# Crystals with the rock-salt structure: calculated density and lattice parameter a

We calculated the density and lattice parameter a of 9 crystals with the rock-salt structure using CHGNet 0.3.0+D3(BJ) as implemented in the chgnet package, and the results are collected in the following table. The column of mean atomic masses is derived from the formulas and is not a result of the calculations.

| crystal | mean atomic mass (u) | density (g/cm³) | a (Å) |
|---|---|---|---|
| SrSe | 83.30 | 4.589 | 6.22 |
| MgTe | 75.95 | 4.983 | 5.87 |
| AgCl | 71.66 | 5.694 | 5.51 |
| LiI | 66.92 | 4.481 | 5.83 |
| NaBr | 51.45 | 3.335 | 5.90 |
| KCl | 37.27 | 2.010 | 6.27 |
| NaCl | 29.22 | 2.249 | 5.57 |
| LiCl | 21.20 | 2.193 | 5.04 |
| AlN | 20.49 | 4.181 | 4.02 |

A higher density is mostly found in crystals whose mean atomic mass is also higher. For KCl and AlN the tendency does not hold. With 37.27 u, the mean atomic mass of KCl is higher than the 20.49 u of AlN, yet its density, 2.010 g/cm³, is lower than 4.181 g/cm³. That KCl is less dense than AlN even though its atoms are heavier is explained by the space they occupy, namely 30.8 Å³ per atom against 8.1 Å³ for AlN. A further exception concerns SrSe and AgCl: although SrSe has the higher mean atomic mass (83.30 u against 71.66 u), its density of 4.589 g/cm³ is lower than the 5.694 g/cm³ found for AgCl. The lower density of SrSe compared with AgCl, despite its heavier atoms, follows from its larger volume per atom, which is 30.1 Å³ for SrSe and 20.9 Å³ for AgCl. Replacing one element by its heavier group neighbour does not change the density in a consistent direction along the series LiCl 2.193 g/cm³, NaCl 2.249 g/cm³, KCl 2.010 g/cm³. Averaged over the 4 crystals that contain chlorine, the density is 3.037 g/cm³, compared with 4.314 g/cm³ for the others. Among the crystals in the table, AgCl has the highest density (5.694 g/cm³), whereas KCl has the lowest (2.010 g/cm³).